For 13 point defects in crystals that contain selenium, the outward shift of the neighbours, maximum shift of a host atom, defect formation energy and gap between filled and empty levels were calculated with r2SCAN+rVV10 using VASP 6.6.1, and the values are given below.

| crystal | crystal structure | defect | mean outward shift of neighbours (Å) | max. shift of a host atom (Å) | defect formation energy (eV) | gap between filled and empty levels (eV) |
|---|---|---|---|---|---|---|
| W4TeSe7 | P3m1 | W vacancy (site 1 of 4), cell of 35 atoms | −0.04 | 0.200 | 3.5 | 0.0 |
| WMo3Se8 | Pmm2 | Se-on-Mo antisite (site 1 of 3), cell of 24 atoms | 0.12 | 0.169 | 5.5 | 0.0 |
| MoSe2 | P6_3/mmc | Mo vacancy, cell of 23 atoms | −0.04 | 0.038 | 5.6 | 0.0 |
| WMoSe4 | C2/m | W-on-Se antisite (site 4 of 4), cell of 24 atoms | −0.14 | 0.137 | 6.2 | 0.0 |
| PdSeS | Pca2_1 | S vacancy, cell of 23 atoms | −0.15 | 0.480 | 2.1 | 0.0 |
| MoTeSe | P6_3mc | Se vacancy, cell of 23 atoms | −0.04 | 0.049 | 3.5 | 0.1 |
| Mo4TeSe5S2 | P3m1 | S-on-Se antisite (site 2 of 5), cell of 36 atoms | −0.04 | 0.042 | −0.5 | 0.1 |
| Mo2TeSe3 | P3m1 | Se vacancy (site 1 of 3), cell of 23 atoms | −0.03 | 0.039 | 3.4 | 0.1 |
| W2Te2SeS | P3m1 | S vacancy, cell of 23 atoms | −0.02 | 0.058 | 4.2 | 0.1 |
| WMo3Te6Se2 | P3m1 | Se-on-Te antisite (site 5 of 6), cell of 36 atoms | −0.07 | 0.076 | −0.8 | 0.4 |
| WSeS | P6_3mc | Se vacancy, cell of 23 atoms | −0.06 | 0.077 | 3.0 | 0.5 |
| Mo2TeSe2S | P3m1 | Te vacancy, cell of 23 atoms | −0.08 | 0.099 | 2.0 | 0.5 |
| PtSnSe2S2 | Pm | Pt-on-Se antisite (next to 2 Pt and 1 Sn), cell of 24 atoms | −0.10 | 0.222 | 1.5 | 0.9 |

Crystals with a larger gap between filled and empty levels tend to have a lower defect formation energy. An exception is found in the S vacancy in W2Te2SeS and the S vacancy in PdSeS: the gap between filled and empty levels of the S vacancy in W2Te2SeS is larger (0.1 eV against 0.0 eV), yet its defect formation energy is higher (4.2 eV against 2.1 eV).